Crystals that contain oxygen: calculated band gap on the k-point mesh and net spin moment per atom

Listed below are 8 crystals that contain oxygen together with their band gap on the k-point mesh and net spin moment per atom. These values were obtained from calculations with r2SCAN performed in VASP. The crystal structures had been relaxed beforehand with PBE+U. Gaps under 0.1 eV are given as zero. The mean atomic mass given in the table was not a result of the calculations but followed directly from the chemical formula.

| crystal | structure | gap on the k-point mesh (eV) | mean atomic mass (u) | net moment per atom (μB) |
|---|---|---|---|---|
| Cs2CoP2O7 | P-42_1m | 2.1 | 41.6 | 0.00 |
| Sr2VBiO6 | I4mm | 1.8 | 53.1 | 0.00 |
| NiPb2B2O6 | P2_1/c | 1.2 | 53.7 | 0.00 |
| ZnCrCu2O4 | C222_1 | 0.8 | 38.6 | 0.25 |
| VPb2O4 | P4_2/mbc | 0.6 | 75.6 | 0.14 |
| Mn6Cu2AgO12 | P-3 | 0.0 | 36.0 | 1.00 |
| Mn2FeBi3O9 | C2/m | 0.0 | 62.4 | 0.87 |
| Sr4Mn6IO18 | I23 | 0.0 | 37.8 | 0.45 |

Averaged over the 3 crystals that contain manganese, the band gap on the k-point mesh was 0.0 eV, compared with 1.3 eV for the remaining crystals. The band gap on the k-point mesh and the net spin moment per atom tended to move in opposite directions: where the band gap on the k-point mesh was larger, the net spin moment per atom was usually smaller. This did not hold for ZnCrCu2O4 and VPb2O4. The band gap on the k-point mesh of ZnCrCu2O4, 0.8 eV, exceeded that of VPb2O4, 0.6 eV, but the net spin moment per atom of ZnCrCu2O4 was larger, at 0.25 μB against 0.14 μB.